Using VASP with PBE, I calculated the maximum atomic spin moment, distance to the site's neighbours, change in volume per atom and gap between filled and empty levels of 10 point defects in crystals that contain calcium, and these are the values.

```json
[
  {"crystal": "CaCN2", "crystal structure": "R-3m", "defect": "B-doped, cell of 32 atoms", "max. spin moment of an atom (μB)": 0.2, "mean distance to neighbours (Å)": 1.338, "change in volume (%)": 0.326, "gap between filled and empty levels (eV)": 0.000},
  {"crystal": "CaLa2SnO6", "crystal structure": "R-3", "defect": "Bi-doped, cell of 40 atoms", "max. spin moment of an atom (μB)": 0.2, "mean distance to neighbours (Å)": 2.234, "change in volume (%)": 2.751, "gap between filled and empty levels (eV)": 0.000},
  {"crystal": "CaAs2O6", "crystal structure": "P-31m", "defect": "Sn-doped, cell of 27 atoms", "max. spin moment of an atom (μB)": 0.1, "mean distance to neighbours (Å)": 2.075, "change in volume (%)": 3.358, "gap between filled and empty levels (eV)": 0.000},
  {"crystal": "CaHCl", "crystal structure": "P6_3/mmc", "defect": "Te-doped, cell of 24 atoms", "max. spin moment of an atom (μB)": 0.3, "mean distance to neighbours (Å)": 3.130, "change in volume (%)": 4.046, "gap between filled and empty levels (eV)": 0.000},
  {"crystal": "CaSnF6", "crystal structure": "R-3", "defect": "Sb-doped, cell of 32 atoms", "max. spin moment of an atom (μB)": 0.3, "mean distance to neighbours (Å)": 2.052, "change in volume (%)": 0.944, "gap between filled and empty levels (eV)": 0.061},
  {"crystal": "CaS", "crystal structure": "R-3m", "defect": "As-doped, +1.2% biaxial strain in the (111) plane, cell of 32 atoms", "max. spin moment of an atom (μB)": 0.3, "mean distance to neighbours (Å)": 2.938, "change in volume (%)": 0.146, "gap between filled and empty levels (eV)": 0.107},
  {"crystal": "CaMn2O4", "crystal structure": "Fddd", "defect": "Ni-doped, cell of 28 atoms", "max. spin moment of an atom (μB)": 3.5, "mean distance to neighbours (Å)": 2.105, "change in volume (%)": -2.039, "gap between filled and empty levels (eV)": 0.253},
  {"crystal": "Ca2ZrHfS6", "crystal structure": "R3", "defect": "P-doped, cell of 30 atoms", "max. spin moment of an atom (μB)": 0.3, "mean distance to neighbours (Å)": 2.837, "change in volume (%)": 0.621, "gap between filled and empty levels (eV)": 0.324},
  {"crystal": "Ca3PbF8", "crystal structure": "Pm-3m", "defect": "O-doped, cell of 24 atoms", "max. spin moment of an atom (μB)": 0.4, "mean distance to neighbours (Å)": 2.659, "change in volume (%)": -1.141, "gap between filled and empty levels (eV)": 0.628},
  {"crystal": "Rb2CaSnCl6", "crystal structure": "R3", "defect": "Sr-doped, cell of 30 atoms", "max. spin moment of an atom (μB)": 0.4, "mean distance to neighbours (Å)": 2.930, "change in volume (%)": 1.021, "gap between filled and empty levels (eV)": 1.091}
]
```

In general, where the maximum atomic spin moment is larger, the gap between filled and empty levels tends to be larger too. This does not hold for Ni-doped CaMn2O4 and O-doped Ca3PbF8. With 3.5 μB against 0.4 μB, Ni-doped CaMn2O4 has the larger maximum atomic spin moment, yet its gap between filled and empty levels is smaller: 0.253 eV against 0.628 eV.